Nitrogen vacancies in crystals that contain nitrogen: maximum shift of a host atom, outward shift of the neighbours and defect formation energy

Listed here are 13 nitrogen vacancies in crystals that contain nitrogen with their maximum shift of a host atom, outward shift of the neighbours and defect formation energy, all calculated at the MACE-MPA-0 level using MACE.

| crystal | crystal structure | defect | max. shift of a host atom (Å) | mean outward shift of neighbours (Å) | defect formation energy (eV) |
|---|---|---|---|---|---|
| Si3Ge3N8 | Cc | N vacancy (site 6 of 8), cell of 27 atoms | 0.34 | -0.08 | 3.54 |
| Si2GeN4 | Cc | N vacancy (site 3 of 4), cell of 27 atoms | 0.12 | -0.01 | 4.29 |
| Ga5InN6 | R3 | N vacancy (site 3 of 4), cell of 23 atoms | 0.31 | -0.12 | 2.58 |
| Si3Ge2SnN8 | Pm | N vacancy (site 8 of 8), cell of 27 atoms | 0.08 | 0.00 | 4.44 |
| Sc3AlN4 | I4/mmm | N vacancy (next to 1 Al and 5 Sc), cell of 31 atoms | 0.15 | 0.08 | 3.29 |
| ZrTiVN3 | P3m1 | N vacancy (next to 3 Ti and 3 V), cell of 23 atoms | 0.10 | 0.08 | 2.18 |
| GaAlN2 | Pmc2_1 | N vacancy (site 2 of 2), cell of 31 atoms | 0.19 | -0.07 | 4.28 |
| ScAl2In3N6 | P3m1 | N vacancy (next to 1 In and 3 Sc), cell of 35 atoms | 0.26 | -0.08 | 3.08 |
| RuWN | P4/nmm | N vacancy, cell of 23 atoms | 0.12 | 0.01 | 0.71 |
| MgSiN2 | Pna2_1 | N vacancy (site 2 of 2), cell of 31 atoms | 0.10 | -0.09 | 4.52 |
| Sc4AlN5 | C2/m | N vacancy (next to 6 Sc), cell of 29 atoms | 0.12 | 0.10 | 3.54 |
| In6PN5 | P3m1 | N vacancy (site 3 of 5), cell of 35 atoms | 0.63 | -0.14 | 0.78 |
| Zr3Hf2NbN6 | P2/m | N vacancy (next to 2 Hf, 2 Nb and 2 Zr), cell of 23 atoms | 0.08 | -0.02 | 2.48 |

The values give no clear sign that defect formation energy and maximum shift of a host atom are connected in this set. At the top end, the N vacancy in MgSiN2 reaches a defect formation energy of 4.52 eV, and at the bottom end the N vacancy in RuWN has 0.71 eV.